### Films with (11-20) faces: ionisation energy, electron affinity and band gap

The table below lists the ionisation energy, electron affinity and band gap of 16 films with (11-20) faces, all calculated with HSE03 in VASP. All crystal structures were first relaxed with PBE, and the calculations were then done on those structures.

| crystal | crystal structure | film | ionisation energy (eV) | electron affinity (eV) | band gap (eV) |
|---|---|---|---|---|---|
| TiSiC2(11-20) | P3m1 | 4.9 Å | 4.465 | 3.5 | 0.939 |
| LaAuO2(11-20) | R-3m | 5.8 Å | 4.584 | 1.7 | 2.862 |
| GaInSb2(11-20) | P3m1 | 6.8 Å | 5.195 | 4.3 | 0.941 |
| AlGa2SbP2(11-20) | P3m1 | 8.1 Å | 5.322 | 3.9 | 1.408 |
| SiC2(11-20) | P3m1 | 5.9 Å | 5.360 | 4.6 | 0.798 |
| SiC(11-20) | P-6m2 | 6.2 Å | 5.492 | 4.3 | 1.233 |
| AlBN2(11-20) | R3m | 7.2 Å | 5.509 | 2.7 | 2.764 |
| B2SbP(11-20) | P3m1 | 3.5 Å | 5.525 | 4.2 | 1.307 |
| GaInAs2(11-20) | P3m1 | 6.3 Å | 5.526 | 4.2 | 1.316 |
| Si3Sn(11-20) | P3m1 | 4.1 Å, H-capped | 5.841 | 2.6 | 3.217 |
| MgSnN2(11-20) | P3m1 | 3.5 Å | 6.185 | 4.1 | 2.084 |
| BeSe(11-20) | wurtzite | 14.6 Å | 6.422 | 2.6 | 3.797 |
| AlN(11-20) | wurtzite | 6.3 Å | 6.514 | 2.8 | 3.745 |
| CdS(11-20) | – | 8 Å, S at the surface | 6.637 | 4.0 | 2.624 |
| ZnCdO2(11-20) | P3m1 | 6.9 Å | 6.654 | 4.7 | 1.994 |
| RbAsF6(11-20) | R-3 | 11.7 Å | 11.003 | 4.0 | 7.034 |

Comparing the columns, crystals with a larger band gap mostly have a smaller electron affinity. A departure from this is found for ZnCdO2(11-20) and TiSiC2(11-20). Although the band gap of ZnCdO2(11-20) is larger (1.994 eV versus 0.939 eV), its electron affinity is larger (4.7 eV versus 3.5 eV). If we pick out the 3 crystals that contain carbon, their mean band gap is 0.990 eV, compared with 2.699 eV for the remaining ones.